### Films that contain phosphorus: calculated ionisation energy, electron affinity and minimum direct gap

We calculated the ionisation energy, electron affinity and minimum direct gap of 7 films that contain phosphorus with PBEsol as implemented in Quantum ESPRESSO 7.5, and the table that follows reports the values obtained. The structures used here were not relaxed in the present calculations but had previously been relaxed with PBE.

| crystal | crystal structure | film | ionisation energy (eV) | electron affinity (eV) | minimum direct gap (eV) |
|---|---|---|---|---|---|
| K3P(0001) | P6_3/mmc | 15.2 Å | 2.115 | 1.9 | 0.33 |
| Ga3SbP2(010) | Imm2 | 18.2 Å | 4.577 | 4.1 | 0.55 |
| GaP(110) | zinc blende | 11.7 Å | 5.335 | 4.2 | 1.69 |
| In3SbP2(010) | Imm2 | 13.1 Å | 4.636 | 4.3 | 0.36 |
| Al2AsP(11-20) | R3m | 17.9 Å | 5.448 | 4.5 | 1.40 |
| Al5B5As8P2(11-20) | – | 9 Å, P at the surface | 5.000 | 4.7 | 0.77 |
| B2PN(11-20) | R3m | 7.3 Å | 5.073 | 4.9 | 0.78 |

At the upper end of the ionisation energy values stands Al2AsP(11-20) with 5.448 eV, and at the lower end stands K3P(0001) with 2.115 eV. On the whole, the minimum direct gap is larger where the ionisation energy is higher, even if not every pair of crystals follows this pattern. One pair that departs from this trend is In3SbP2(010) and Ga3SbP2(010). Although the ionisation energy of In3SbP2(010) is higher (4.636 eV compared with 4.577 eV), its minimum direct gap of 0.36 eV is smaller than the 0.55 eV found for Ga3SbP2(010).